## Point defects in crystals that contain aluminium: calculated maximum shift of a host atom and outward shift of the neighbours

The table below lists the maximum shift of a host atom and outward shift of the neighbours of 14 point defects in crystals that contain aluminium, which I calculated with r2SCAN in the unnamed plane-wave code.

```
crystal     crystal structure                                                defect  max. shift of a host atom (Å)  mean outward shift of neighbours (Å)
TiV3Al2C2                P3m1                   Al-on-Ti antisite, cell of 32 atoms                          0.015                                   0.0
YAl2              cubic Laves                          Al vacancy, cell of 47 atoms                          0.031                                   0.0
Al3AsP2                  P3m1            Al vacancy (next to 4 P), cell of 23 atoms                          0.084                                   0.1
ScAl2             cubic Laves                          Al vacancy, cell of 23 atoms                          0.088                                  -0.1
HfNbAlC                 P-3m1                          Al vacancy, cell of 31 atoms                          0.092                                   0.0
Al3SbAs2                I-4m2                   Al-on-Sb antisite, cell of 54 atoms                          0.169                                  -0.1
AlGaInSb2P             C222_1                    Sb-on-P antisite, cell of 24 atoms                          0.208                                   0.2
Sc2AlGaO6                  R3            Sc vacancy (site 1 of 2), cell of 39 atoms                          0.267                                   0.1
Al3GaSbN3                   –                   Sb vacancy, sheet, cell of 31 atoms                          0.327                                   0.0
ScAl2InO6                  R3            Al vacancy (site 2 of 2), cell of 39 atoms                          0.356                                   0.2
Al2In5P5N2               Imm2             P vacancy (site 5 of 5), cell of 27 atoms                          0.363                                  -0.2
Al4GaSb5                 Imm2  Sb vacancy (next to 3 Al and 1 Ga), cell of 49 atoms                          0.592                                  -0.4
LaYAl2O6                  R32                          Al vacancy, cell of 39 atoms                          0.592                                   0.1
Al3Ga4Sb7                 R3m            Sb vacancy (site 3 of 7), cell of 41 atoms                          0.826                                  -0.5
```

Within this table, the maximum shift of a host atom does not follow the outward shift of the neighbours in either direction. I split the table into the 5 crystals that contain gallium and the remainder. The mean maximum shift of a host atom is 0.444 Å in the first group and 0.199 Å in the second.